In this exercise we look at 15 crystals that contain magnesium. Their mean nearest-neighbour distance and band gap were calculated with LDA, using CP2K 2026.2, and are listed in the table. Mean atomic masses come straight from the formula, not from the calculations.

```
crystal            mean nearest-neighbour distance (Å)  mean atomic mass (u)  band gap (eV)
MgO (wurtzite)                                  1.9666                  20.2          3.228
MgTiO3 (C2/m)                                   1.8404                  24.0          3.583
MgZnO2 (C2/m)                                   2.0968                  30.4          2.047
MgGeN2 (Pna2_1)                                 1.8928                  31.2          3.170
Mg7SeS6 (Imm2)                                  2.4505                  31.5          2.616
MgNi3C (Pm-3m)                                  2.0235                  42.5          0.000
Mg2ZnCdS4 (I-42m)                               2.3664                  44.3          2.115
LaYMgO4 (I4mm)                                  2.0521                  45.2          2.602
KMgAs (P4/nmm)                                  2.9221                  46.1          1.255
Mg4SiPb (P4/mmm)                                2.8044                  55.4          0.000
MgCuPI (Pmm2)                                   2.4065                  61.4          0.000
Mg3Te2Se (Imm2)                                 2.6390                  67.8          1.928
MgZn2CdSe4 (Cm)                                 2.4647                  72.9          1.093
MgCdTeSe (Pmm2)                                 2.6444                  85.8          1.049
MgHg3SeS3 (Pm)                                  2.4994                 100.2          0.000
```

Grouping the crystals helps here: the 4 that contain oxygen have a mean band gap of 2.865 eV, the rest a mean of 1.202 eV. On the whole, the mean atomic mass is lower where the band gap is larger. Mg3Te2Se goes against this tendency. Its band gap is larger than that of MgNi3C (1.928 eV against 0.000 eV), yet its mean atomic mass, 67.8 u, is higher than the 42.5 u of MgNi3C.